Crystals that contain molybdenum: calculated Debye temperature and mean nearest-neighbour distance

The following values of Debye temperature and mean nearest-neighbour distance were obtained from CHGNet 0.3.0 calculations in the chgnet package for 14 crystals that contain molybdenum.

| crystal | structure | elastic Debye temperature (K) | mean nearest-neighbour distance (Å) |
|---|---|---|---|
| Re2MoO9 | Cmmm | 502.39 | 1.8978 |
| Li2TiMoO6 | R3 | 376.13 | 1.9024 |
| MoTeO6 | P4/mmm | 614.94 | 1.9188 |
| Al2MoO6 | P4_2/mnm | 674.73 | 1.9234 |
| WMo3O12 | Im-3m | 618.87 | 1.9238 |
| WMoO6 | P4/mmm | 567.56 | 1.9248 |
| Ga2MoO6 | P4_2/mnm | 507.50 | 1.9576 |
| CsYWMoO8 | P3m1 | 169.22 | 1.9681 |
| ZrHfMo2O8 | C222 | 308.26 | 2.0488 |
| TiAg2MoO6 | P4/mmm | 457.70 | 2.0694 |
| SrMgMoPbO6 | I-4 | 331.43 | 2.1016 |
| MoSi2 | P6_222 | 307.47 | 2.5747 |
| MoSi2 | I4/mmm | 362.86 | 2.6236 |
| Ta3Mo | P4/mmm | 173.10 | 2.8391 |

The highest Debye temperature in the table belongs to Al2MoO6, at 674.73 K, and the lowest to CsYWMoO8, at 169.22 K. On the whole, a higher Debye temperature goes together with a smaller mean nearest-neighbour distance in this table. An exception is found in MoSi2 (I4/mmm) and CsYWMoO8: although the Debye temperature of MoSi2 (I4/mmm) is higher (362.86 K against 169.22 K), its mean nearest-neighbour distance is larger than that of CsYWMoO8 (2.6236 Å against 1.9681 Å). Among the crystals listed, 11 contain oxygen. Their mean Debye temperature is 466.25 K, compared with 281.14 K for the rest.